**Crystals of four elements, calculated transverse speed of sound, bulk modulus and Poisson's ratio**

The table lists the transverse speed of sound, bulk modulus and Poisson's ratio of 10 crystals of four elements, as calculated with PBEsol in GPAW.

| crystal | structure | transverse speed of sound (km/s) | bulk modulus (GPa) | Poisson's ratio |
|---|---|---|---|---|
| Cd2HgTe2Se | I-4m2 | 1.485 | 45.28 | 0.36 |
| BeAg2PbS4 | I-42m | 1.767 | 66.66 | 0.38 |
| ZnCd3Se3S | Amm2 | 1.850 | 54.87 | 0.35 |
| BeCd2Te2S | I-4m2 | 1.985 | 53.78 | 0.32 |
| ZnSiBiSb | I2_12_12_1 | 2.044 | 49.86 | 0.28 |
| KLiMnS2 | I-4m2 | 2.324 | 30.01 | 0.30 |
| BeCdSeS | R3m | 2.427 | 67.00 | 0.32 |
| In2BSbAs2 | Imm2 | 2.495 | 63.14 | 0.26 |
| NbAlPb2O6 | Fm-3m | 3.307 | 185.38 | 0.28 |
| Sr3HfTi2O9 | P-3m1 | 4.232 | 179.77 | 0.25 |

Among the listed crystals, the Poisson's ratio is highest for BeAg2PbS4, at 0.38, and lowest for Sr3HfTi2O9, at 0.25. When the crystals are compared by transverse speed of sound, those with the higher values are mostly found to have a lower Poisson's ratio.

An exception is found for BeCdSeS and ZnSiBiSb: the transverse speed of sound of BeCdSeS is higher (2.427 km/s against 2.044 km/s), yet its Poisson's ratio is higher (0.32 against 0.28). A mean Poisson's ratio of 0.33 is found for the 5 crystals that contain sulfur, compared with 0.29 for the rest.